For 10 films that contain aluminium, the surface energy and mean nearest-neighbour distance were calculated with SevenNet-0 using SevenNet and are given below.

| crystal | crystal structure | film | surface energy (J/m²) | mean nearest-neighbour distance (Å) |
|---|---|---|---|---|
| AlIr(110) | CsCl type | 4.2 Å | 1.7 | 2.49 |
| AlPt3(111) | Cu3Au type | 6.7 Å | 1.5 | 2.73 |
| Al4GeO8(001) | C2/m | 22.8 Å | 1.3 | 1.80 |
| AlGaIn2N4(11-20) | P3m1 | 8.4 Å | 1.1 | 1.97 |
| Y3Al2(100) | P4_2/mnm | 16.5 Å | 0.9 | 3.00 |
| AlP(11-20) | wurtzite | 7.7 Å | 0.8 | 2.34 |
| AlInCu2O4(11-20) | P-3m1 | 4.6 Å | 0.8 | 1.87 |
| Al2Ga2InSb5(11-20) | R3m | 8.9 Å | 0.4 | 2.68 |
| AlInS3(10-10) | R-3 | 5.5 Å | 0.1 | 2.28 |
| AlAuTe2(11-20) | R3m | 6.7 Å | 0.1 | 2.63 |

Y3Al2(100) shows the largest mean nearest-neighbour distance in the table, 3.00 Å, while Al4GeO8(001) shows the smallest, 1.80 Å. In this table, the surface energy and the mean nearest-neighbour distance show no clear relation.